## Crystals of space group P-3m1: density and volume per atom

Using the unnamed code with r2SCAN, the density and volume per atom were calculated for 7 crystals of space group P-3m1. The table shows the results. Only the formula is needed for the mean atomic mass, so it does not depend on the calculations.

```
crystal,density (g/cm³),mean atomic mass (u),volume per atom (Å³)
Be2C3,2.48,10.81,7.25
Ti,4.57,47.87,17.38
Zr2B3,5.24,42.98,13.63
Ge2Sn,5.41,87.99,27.00
Fe2Si,7.28,46.59,10.62
Tl3O2,10.39,129.03,20.62
Ta3N2,13.73,114.17,13.81
```

A larger volume per atom mostly goes with a higher mean atomic mass in this table. Compare Ti with Ta3N2. The volume per atom of Ti is larger (17.38 Å³ against 13.81 Å³), while its mean atomic mass is lower (47.87 u against 114.17 u). Although Zr2B3 and Ta3N2 match closely in volume per atom, at 13.63 Å³ and 13.81 Å³, their mean atomic mass is clearly different, 42.98 u against 114.17 u. For the volume per atom, the extremes are Ge2Sn at 27.00 Å³ and Be2C3 at 7.25 Å³.